**Table of maximum atomic spin moment and formation energy for crystals of space group I4/mmm**

Calculated maximum atomic spin moment and formation energy of 12 crystals of space group I4/mmm. Method PBEsol, program GPAW. Unlike the other columns, mean atomic mass follows directly from the formula.

```
crystal        max. spin moment of an atom (μB)  formation energy (eV/atom)  mean atomic mass (u)
AlCo3Pb2                                    0.7                        0.28                103.03
CeGa2Ag2                                    0.5                       -0.35                 99.06
ZrFe2Sn2                                    2.4                        0.01                 88.07
MnCo4Ni2Pt                                  2.9                        0.01                 75.39
MnCo5Pd2                                    3.0                        0.08                 70.31
Cs2CuCl4                                    0.3                       -1.44                 67.31
Ba4TaNbRu2O12                               0.8                       -2.49                 60.87
Fe2CoCu                                     2.6                        0.09                 58.54
Rb2NiO2                                     1.3                       -1.10                 52.33
Rb3RuF6                                     0.8                       -2.25                 47.15
Rb3CoF6                                     3.1                       -2.32                 42.93
VAl2                                        0.5                       -0.07                 34.97
```

In this table, maximum atomic spin moment does not follow formation energy in any clear way. Crystals that contain cobalt (5 of them) average 2.5 μB in maximum atomic spin moment, against 0.9 μB for the others.